The minimum direct gap, surface energy and ionisation energy of films with (100) faces

Each of the 17 films with (100) faces below appears with its minimum direct gap, surface energy and ionisation energy. The values come from calculations with PBE in VASP.

\begin{tabular}{lrrrrr}
\hline
crystal & crystal structure & film & minimum direct gap (eV) & surface energy (J/m²) & ionisation energy (eV) \\
\hline
HfO2(100) & I4\_1/amd & 8.0 Å & 4.6 & 1.0 & 6.711 \\
GaAlP2(100) & P-4m2 & 17.5 Å & 1.6 & 0.8 & 5.487 \\
ZrHfO4(100) & Cmmm & 13.8 Å & 3.7 & 0.9 & 7.346 \\
AlGa2As3(100) & I-4m2 & 8.1 Å & 1.3 & 0.6 & 5.093 \\
Ga2In3As2P3(100) & Imm2 & 8.3 Å & 1.0 & 0.5 & 5.012 \\
In2O3(100) & C2/m & 12.9 Å & 0.9 & 0.5 & 6.475 \\
GaAlAs2(100) & P-4m2 & 18.3 Å & 1.1 & 0.6 & 5.081 \\
Zn2CdS3(100) & Cmc2\_1 & 5.9 Å & 2.6 & 0.4 & 6.401 \\
In5As2P3(100) & I-4m2 & 4.3 Å & 1.6 & 0.4 & 5.164 \\
HfWO4(100) & P-1 & 5.0 Å & 0.4 & 1.7 & 3.493 \\
Cd3Hg2Te4Se(100) & I-4m2 & 4.6 Å & 1.4 & 0.1 & 5.245 \\
MgCd4TeS4(100) & I-4m2 & 6.4 Å & 1.1 & 0.4 & 5.120 \\
InHO2(100) & Pmn2\_1 & 16.7 Å & 1.6 & 1.1 & 6.407 \\
ZnAg2SiSe4(100) & I-4 & 12.0 Å & 1.4 & 0.3 & 5.744 \\
LiP5(100) & Pna2\_1 & 5.2 Å & 0.7 & 0.6 & 4.568 \\
HfTiO4(100) & I-4m2 & 7.8 Å & 3.3 & 0.6 & 6.856 \\
Sr2HfSnO6(100) & I4/m & 8.7 Å & 2.4 & 1.1 & 5.918 \\
\hline
\end{tabular}

- The table shows a tendency for the ionisation energy to increase along with the minimum direct gap.
- Compare In5As2P3(100) with In2O3(100): the minimum direct gap of In5As2P3(100), 1.6 eV, exceeds that of In2O3(100), 0.9 eV, yet the ionisation energy of In5As2P3(100), 5.164 eV, is lower than the 6.475 eV of In2O3(100).
- Of the crystals in the table, 7 contain oxygen. Their mean ionisation energy is 6.172 eV, against 5.292 eV for the remainder.
- HfWO4(100) has the lowest ionisation energy of the set and ZrHfO4(100) the highest, with 3.493 eV and 7.346 eV.